**Platinum-doped crystals that contain iridium and their calculated density of states near the Fermi level and change in volume per atom**

This table gives the density of states near the Fermi level and change in volume per atom of 8 platinum-doped crystals that contain iridium as calculated with r2SCAN in VASP.

```
crystal     crystal structure                      defect  DOS within 0.4 eV of the Fermi level (states/eV per atom)  change in volume (%)
LiBeCuIr                F-43m  Pt-doped, cell of 32 atoms                                                      0.280                  1.09
IrO2                   rutile  Pt-doped, cell of 24 atoms                                                      0.463                  0.26
V3Ir                    Pm-3n  Pt-doped, cell of 32 atoms                                                      0.768                  0.22
CoIrSi4                P4/mmm  Pt-doped, cell of 24 atoms                                                      0.270                  0.52
Ir                        fcc  Pt-doped, cell of 27 atoms                                                      0.884                  0.28
Cr3Ir                   Pm-3n  Pt-doped, cell of 32 atoms                                                      1.322                  0.22
Ir3W                 P6_3/mmc  Pt-doped, cell of 24 atoms                                                      0.581                  0.29
ZrIr2MoSi2             Pmn2_1  Pt-doped, cell of 24 atoms                                                      0.480                  0.24
```

In most pairs of crystals, the one with the higher density of states near the Fermi level has the smaller change in volume per atom. The tendency does not hold for Pt-doped Ir compared with Pt-doped ZrIr2MoSi2. With 0.884 states/eV per atom its density of states near the Fermi level is higher than the 0.480 states/eV per atom of Pt-doped ZrIr2MoSi2, while its change in volume per atom of 0.28 % is larger than 0.24 %.